**The band gap and formation energy of crystals of space group P222**

Using GPAW and PBEsol, I worked out the band gap and formation energy of 8 crystals of space group P222. The results are gathered in the table.

| crystal | band gap (eV) | formation energy (eV/atom) |
|---|---|---|
| AlInAu2Sb4 | 0.000 | 0.04 |
| Mg5Cd3S8 | 2.283 | -1.13 |
| HfTiNbGeO8 | 0.000 | -2.72 |
| AlInB2Sb4 | 0.000 | 0.56 |
| Mg5Cd3Se8 | 1.659 | -0.97 |
| ZrHfTiGeO8 | 2.924 | -2.98 |
| Mg5Cd3Te8 | 1.623 | -0.65 |
| AlGa2InSb4 | 0.000 | 0.01 |

If I sort the table by formation energy, AlInB2Sb4 comes out on top at 0.56 eV/atom and ZrHfTiGeO8 at the bottom at -2.98 eV/atom. Crystals with a higher formation energy mostly turn out to have a smaller band gap. Mg5Cd3Te8 and HfTiNbGeO8 break the pattern. With -0.65 eV/atom, Mg5Cd3Te8 has the higher formation energy (against -2.72 eV/atom for HfTiNbGeO8), while its band gap of 1.623 eV is larger than the 0.000 eV of HfTiNbGeO8. Splitting the table in two, I get a mean formation energy of 0.20 eV/atom for the 3 crystals that contain indium and of -1.69 eV/atom for the rest.